This section reports band gap, ionisation energy and electron affinity of 17 films with (110) faces that contain oxygen, computed with HSE06@PBE in GPAW. Structures were taken from a prior relaxation with r2SCAN.

\begin{tabular}{lrrrrr}
\hline
crystal & crystal structure & film & band gap (eV) & ionisation energy (eV) & electron affinity (eV) \\
\hline
BaWO4(110) & I4\_1/amd & 8.5 Å & 6.087 & 8.254 & 2.167 \\
YAsO4(110) & I4\_1/amd & 7.5 Å & 5.488 & 8.863 & 3.375 \\
SnSiO4(110) & C222\_1 & 15.3 Å & 4.446 & 9.642 & 5.196 \\
AlPO4(110) & C222\_1 & 5.1 Å & 7.702 & 9.773 & 2.071 \\
Ag4WO4(110) & I4/mmm & 9.9 Å & 1.131 & 5.103 & 3.973 \\
ZnO(110) & zinc blende & 8.1 Å & 2.880 & 7.390 & 4.509 \\
HfO2(110) & I4\_1/amd & 4.2 Å & 4.498 & 6.564 & 2.066 \\
LaSO(110) & Cmce & 8.0 Å & 3.018 & 4.385 & 1.367 \\
LiInO2(110) & I4\_1/amd & 9.2 Å & 3.050 & 6.610 & 3.560 \\
Nb2O5(110) & C2/m & 11.0 Å & 4.278 & 7.842 & 3.565 \\
TaAlO4(110) & I4\_1md & 6.9 Å & 5.393 & 9.172 & 3.779 \\
LuPO4(110) & I4\_1/amd & 7.2 Å & 6.326 & 8.774 & 2.447 \\
Zn2CdO3(110) & Cmc2\_1 & 10.1 Å & 2.278 & 7.075 & 4.797 \\
NaNO2(110) & Imm2 & 14.8 Å & 4.353 & 6.995 & 2.642 \\
Li2SiO3(110) & Cmc2\_1 & 9.3 Å & 5.799 & 6.997 & 1.198 \\
SiO2(110) & C222\_1 & 13.2 Å & 3.714 & 7.656 & 3.941 \\
NaSbO2(110) & C2/c & 9.2 Å & 2.808 & 4.744 & 1.936 \\
\hline
\end{tabular}

The band gap and the ionisation energy broadly rise together: a larger band gap usually comes with a higher ionisation energy. The tendency does not hold for HfO2(110) compared with ZnO(110). With a larger band gap (4.498 eV, against 2.880 eV for ZnO(110)), HfO2(110) has a lower ionisation energy, 6.564 eV against 7.390 eV. SnSiO4(110) (band gap 4.446 eV) and HfO2(110) (band gap 4.498 eV) are nearly matched in band gap. Their ionisation energies, 9.642 eV and 6.564 eV, are not.